Listed below are 11 films with (100) faces that contain silicon together with their work function, surface energy and density of states near the Fermi level, as obtained from calculations with PBE in SIESTA.

\begin{tabular}{lrrrrr}
\hline
crystal & crystal structure & film & work function (eV) & surface energy (J/m²) & DOS within 0.2 eV of the Fermi level (states/eV per atom) \\
\hline
NbWSi4(100) & C2/m & 16.1 Å & 4.2 & 2.16 & 0.44 \\
MoSiGe(100) & I4mm & 11.5 Å & 4.5 & 2.29 & 0.60 \\
TiSi(100) & Pnma & 13.1 Å & 2.6 & 2.44 & 0.54 \\
Ni2SiGe(100) & Pmn2\_1 & 5.1 Å & 4.3 & 1.69 & 0.53 \\
Ti2SiSn(100) & Pmn2\_1 & 5.7 Å & 3.9 & 1.46 & 0.73 \\
NiIrSi2(100) & Pmn2\_1 & 5.2 Å & 4.6 & 2.10 & 0.46 \\
CoNiSi4(100) & P4/nmm & 3.8 Å & 4.3 & 1.60 & 0.46 \\
ZrCo2Si2(100) & I4/mmm & 5.6 Å & 4.2 & 2.69 & 1.09 \\
NiRuSiSn(100) & Pmn2\_1 & 5.5 Å & 4.2 & 1.76 & 0.60 \\
LaSi(100) & Cmcm & 9.2 Å & 2.6 & 1.31 & 0.86 \\
NiSi(100) & Pnma & 5.2 Å & 4.7 & 2.25 & 0.74 \\
\hline
\end{tabular}

Comparing the columns for work function and density of states near the Fermi level reveals no consistent trend. The density of states near the Fermi level ranges from 0.44 states/eV per atom for NbWSi4(100) to 1.09 states/eV per atom for ZrCo2Si2(100).